Outward shift of the neighbours and maximum shift of a host atom of lutetium vacancies

We calculated the outward shift of the neighbours and maximum shift of a host atom of 7 lutetium vacancies with SevenNet-l3i5, using SevenNet, and list them in the table.

```
crystal   crystal structure                        defect  mean outward shift of neighbours (Å)  max. shift of a host atom (Å)
LuGaO3                 C2/m  Lu vacancy, cell of 29 atoms                                   0.3                          0.746
LuYAl2O6               Imm2  Lu vacancy, cell of 39 atoms                                   0.2                          0.257
LuIr              CsCl type  Lu vacancy, cell of 31 atoms                                   0.1                          0.144
LuPO4              I4_1/amd  Lu vacancy, cell of 35 atoms                                   0.1                          0.093
Lu2CdS4              spinel  Lu vacancy, cell of 27 atoms                                   0.0                          0.134
LuS               rock salt  Lu vacancy, cell of 31 atoms                                   0.0                          0.027
LuScBiSb                R3m  Lu vacancy, cell of 27 atoms                                  -0.1                          0.089
```

Of the crystals in the table, the Lu vacancy in LuGaO3 has the largest outward shift of the neighbours, at 0.3 Å, while the Lu vacancy in LuScBiSb has the smallest, at -0.1 Å. On the whole, the maximum shift of a host atom is larger where the outward shift of the neighbours is larger, although the rule is not strict. One exception is the Lu vacancy in LuPO4, which has a larger outward shift of the neighbours than the Lu vacancy in Lu2CdS4 (0.1 Å against 0.0 Å) but a smaller maximum shift of a host atom (0.093 Å against 0.134 Å). Among the crystals, 3 contain oxygen. Their outward shift of the neighbours averages 0.2 Å, while that of the others averages 0.0 Å.